The following table holds the bulk modulus, elastic constant C11, minimum direct gap and volume per atom of 16 crystals of three elements. The values come from calculations in CP2K with PBE.

| crystal | structure | bulk modulus (GPa) | C11 (GPa) | minimum direct gap (eV) | volume per atom (Å³) |
|---|---|---|---|---|---|
| KLuF4 | R-3m | 52.51 | 100.84 | 6.551 | 16.13 |
| Al2AsP | P3m1 | 73.75 | 136.86 | 1.871 | 22.22 |
| ScInO3 | R3 | 125.80 | 259.66 | 2.876 | 13.40 |
| ZnCd2S3 | P3m1 | 56.50 | 87.28 | 1.127 | 24.18 |
| ZrHfS4 | I-4m2 | 53.52 | 198.89 | 0.873 | 23.54 |
| Lu2Hf2O7 | Fd-3m | 175.91 | 326.17 | 3.088 | 12.75 |
| Li2PdH4 | I4/mmm | 29.76 | 82.77 | 1.976 | 9.66 |
| TiNiSi | half-Heusler | 157.84 | 265.48 | 1.327 | 14.47 |
| ZrCoP | half-Heusler | 167.34 | 290.15 | 1.987 | 15.54 |
| SrHfSe3 | cubic perovskite | 63.62 | 121.15 | 0.909 | 28.44 |
| TiGeO3 | cubic perovskite | 179.61 | 306.32 | 2.149 | 11.75 |
| NbRuSb | half-Heusler | 166.60 | 257.75 | 1.375 | 20.10 |
| Rb2TeBr6 | Fm-3m | 9.48 | 14.58 | 2.197 | 38.22 |
| TiCoAs | half-Heusler | 161.89 | 272.33 | 1.992 | 14.76 |
| CdAs2O6 | P-31m | 122.32 | 281.12 | 1.821 | 11.80 |
| LiZnP | half-Heusler | 63.91 | 125.56 | 1.452 | 15.89 |

The bulk modulus is highest for TiGeO3, at 179.61 GPa, and lowest for Rb2TeBr6, at 9.48 GPa. Ordering the crystals by elastic constant C11 shows that the bulk modulus is generally higher where the elastic constant C11 is higher. CdAs2O6 and NbRuSb depart from this tendency. The elastic constant C11 of CdAs2O6 is higher (281.12 GPa against 257.75 GPa), but its bulk modulus is lower (122.32 GPa against 166.60 GPa). Volumes from PBE tend to be slightly above measured values. The densities are correspondingly slightly too low.